The table below lists the formation energy, band gap and mean nearest-neighbour distance of 8 crystals that contain calcium, as calculated with HSE06 in the unnamed code.

```
crystal,structure,formation energy (eV/atom),band gap (eV),mean nearest-neighbour distance (Å)
CaTiS3,I4/mcm,-1.65,0.627,2.49
Ca2C,antifluorite,0.36,0.831,2.72
Ca2Ti2S5O,Fmm2,-1.86,0.889,2.32
Ca2Ti2S3O3,Fmm2,-2.43,1.608,2.11
Ba2CaTi4PbO12,Fmm2,-3.01,3.693,2.01
Ca2Ti2SO5,Fmm2,-3.00,3.709,1.97
CaTiO3,I4/mcm,-3.27,3.835,2.04
CaZrAl2O6,R32,-3.17,5.341,1.93
```

The formation energy is highest for Ca2C, with 0.36 eV/atom, and lowest for CaTiO3, with -3.27 eV/atom. A larger band gap is usually accompanied by a lower formation energy in this table. Not every pair follows the trend. Ca2C, whose band gap is larger than that of CaTiS3 (0.831 eV versus 0.627 eV), has a formation energy of 0.36 eV/atom, which is higher than the -1.65 eV/atom found for CaTiS3.

The calculations say nothing about whether all of these crystals can be prepared, and some of them have so far existed only on paper.